Density of states near the Fermi level and distance to the site's neighbours for a set of point defects in crystals that contain palladium

The table lists the density of states near the Fermi level and distance to the site's neighbours of 7 point defects in crystals that contain palladium, calculated with optB88-vdW in CP2K 2026.2.

\begin{tabular}{lrrrr}
\hline
crystal & crystal structure & defect & DOS within 0.4 eV of the Fermi level (states/eV per atom) & mean distance to neighbours (Å) \\
\hline
Pd & fcc & As-doped, cell of 27 atoms & 1.6 & 2.7858 \\
Ti3PdSi4 & Pm & 6.25\% Bi & 0.6 & 2.8897 \\
LaPd2Si2 & I4/mmm & 10\% Al, +1.5\% biaxial strain in the (001) plane & 0.5 & 2.5406 \\
PdTeSe & P3m1 & C-doped, cell of 27 atoms & 0.5 & 2.0680 \\
In3Pd2 & P-3m1 & 11.1\% Pb & 0.3 & 2.9288 \\
PdAs2 & Pa-3 & Au-doped, cell of 24 atoms & 0.3 & 2.6252 \\
Pd4Pt2Si3 & Amm2 & 16.7\% Sb & 0.2 & 2.6972 \\
\hline
\end{tabular}

The distance to the site's neighbours ranges from 2.0680 Å for C-doped PdTeSe to 2.9288 Å for In3Pd2 with 11.1% Pb. Knowing the distance to the site's neighbours of a crystal in this table says little about its density of states near the Fermi level.